A computational survey of minimum direct gap, density and volume per atom in crystals of space group R-3m

For 9 crystals of space group R-3m, the minimum direct gap, density and volume per atom were determined by calculation. The method was WC and the code was SIESTA 5.4.2.

| crystal | minimum direct gap (eV) | density (g/cm³) | volume per atom (Å³) |
|---|---|---|---|
| InAlN2 | 2.12 | 6.62 | 10.65 |
| Tl2BrCl | 2.04 | 6.48 | 33.59 |
| AlAgS2 | 1.95 | 4.24 | 19.47 |
| ScAlN2 | 2.54 | 4.22 | 9.84 |
| Rb4LiF5 | 5.70 | 3.81 | 19.32 |
| Na4HgAs2 | 0.71 | 3.77 | 27.87 |
| Na4HgP2 | 1.10 | 3.24 | 25.93 |
| Na4LiF5 | 6.38 | 2.74 | 11.76 |
| K4LiF5 | 6.19 | 2.58 | 16.62 |

Values of the minimum direct gap range from 0.71 eV for Na4HgAs2 to 6.38 eV for Na4LiF5. A larger volume per atom is, for the most part, accompanied by a smaller minimum direct gap. Comparing Tl2BrCl with Na4HgP2 illustrates a departure from the trend. With a volume per atom of 33.59 Å³ against 25.93 Å³, Tl2BrCl might be expected to follow the pattern, yet its minimum direct gap of 2.04 eV is larger than the 1.10 eV found for Na4HgP2.